# Results for crystals that contain copper: minimum optical phonon frequency and bulk modulus

The minimum optical phonon frequency and bulk modulus in the following table are calculated values. They were obtained with MACE-MPA-0 in MACE for 8 crystals that contain copper. You do not need a calculation for the mean atomic mass: it is determined by the formula alone.

```
crystal    structure  min. optical phonon at Γ (cm⁻¹)  mean atomic mass (u)  bulk modulus (GPa)
MgZnCu2O4       Pmmm                          -210.29                 35.10                 171
InCu3O2           P2                            27.48                 56.24                  55
CuPd2Sn         Pmm2                            70.34                 98.77                 122
AlCuAgPt        Pmmm                            94.55                 98.37                 151
ZrNi4Cu        F-43m                           107.29                 64.92                 182
CoCu            Amm2                           115.98                 61.24                 153
AlNiCuRh        Pmm2                           116.53                 63.03                 163
CoCu2         I4/mmm                           137.24                 62.01                 147
```

For these crystals, knowing the bulk modulus tells you little about the minimum optical phonon frequency. With 182 GPa, the bulk modulus of ZrNi4Cu is the highest in this table. The bulk modulus of InCu3O2, 55 GPa, is the lowest. A negative entry in this table is not a true negative frequency but an imaginary one. Its presence shows that the structure is not stable in this form.